### Ionisation energy, band gap and electron affinity of films that contain nitrogen

The ionisation energy, band gap and electron affinity of 9 films that contain nitrogen are given in the table. All of them were obtained from calculations with PBE+D4 in VASP. For the crystal structures, a relaxation with another method, PBEsol, was done first.

| crystal | crystal structure | film | ionisation energy (eV) | band gap (eV) | electron affinity (eV) |
|---|---|---|---|---|---|
| Ga5B2N7(110) | – | 11 Å, B at the surface | 6.205 | 1.3 | 4.9 |
| InN(11-20) | wurtzite | 7.1 Å | 5.345 | 0.6 | 4.8 |
| Al2GaP2N(11-20) | P3m1 | 7.3 Å | 5.610 | 1.4 | 4.2 |
| GaN(110) | – | 11 Å, Ga at the surface | 5.751 | 1.6 | 4.2 |
| Al2Ga5N7(110) | – | 11 Å, Al at the surface | 5.423 | 1.7 | 3.8 |
| Ga2PN(100) | Pmn2_1 | 7.0 Å | 5.580 | 1.9 | 3.7 |
| AlN(110) | rock salt | 22.9 Å | 4.531 | 1.3 | 3.3 |
| Na2LiN3O6(010) | Imm2 | 10.3 Å | 5.173 | 2.4 | 2.8 |
| Ca2BrN(11-20) | R-3m | 7.3 Å | 3.052 | 1.2 | 1.8 |

- Of the crystals in the table, Ga5B2N7(110) has the highest ionisation energy (6.205 eV) and Ca2BrN(11-20) the lowest ionisation energy (3.052 eV).
- On the whole, the ionisation energy goes up with the electron affinity: where the electron affinity is larger, the ionisation energy is mostly higher too.
- Compare InN(11-20) with Ga2PN(100): the electron affinity is 4.8 eV for InN(11-20) and 3.7 eV for Ga2PN(100), so InN(11-20) has the larger electron affinity. Even so, its ionisation energy of 5.345 eV is lower than the 5.580 eV of Ga2PN(100).
- If you separate out the 5 crystals that contain gallium, their mean ionisation energy is 5.714 eV, compared with 4.525 eV for the rest.